For 9 zinc-doped crystals that contain oxygen, the distance to the site's neighbours, change in volume per atom and substitution energy were computed at the MACE-MPA-0 level with MACE 0.3.16. The values are given in the table.

```
crystal,crystal structure,defect,mean distance to neighbours (Å),change in volume (%),substitution energy (eV)
LuCu2O4,I4_1/a,"Zn-doped, cell of 28 atoms",2.0178,0.7,-1.132
HfAl2CdO6,P-3m1,"Zn-doped, cell of 40 atoms",2.1952,-1.7,-0.350
In2Si2O7,Fd-3m,"Zn-doped, cell of 44 atoms",1.9541,-0.7,0.657
GaInO3,R-3,"Zn-doped, cell of 40 atoms",2.1354,0.7,2.008
MgRh2O4,spinel,"Zn-doped, cell of 28 atoms",2.0367,-0.1,2.420
Ga4GeO8,C2/m,"Zn-doped, cell of 26 atoms",2.0976,0.9,2.622
ScAlIn2O6,R3,"Zn-doped, cell of 40 atoms",2.1270,2.1,4.876
MgAl2O4,Imma,"Zn-doped, cell of 28 atoms",2.1025,2.1,4.878
LaAlO3,R-3c,"Zn-doped, cell of 70 atoms",2.0620,1.4,5.135
```

In general, a larger change in volume per atom went together with a higher substitution energy, although not in every case. The tendency did not hold for Zn-doped LuCu2O4 compared with Zn-doped In2Si2O7: with a larger change in volume per atom (0.7 % against −0.7 %), Zn-doped LuCu2O4 had a lower substitution energy, −1.132 eV against 0.657 eV. For the 4 crystals that contain aluminium, the mean substitution energy came to 3.635 eV. For the remaining crystals it came to 1.315 eV.

Defect energies were computed for neutral defects, taking the pure elements as the reservoir for exchanged atoms.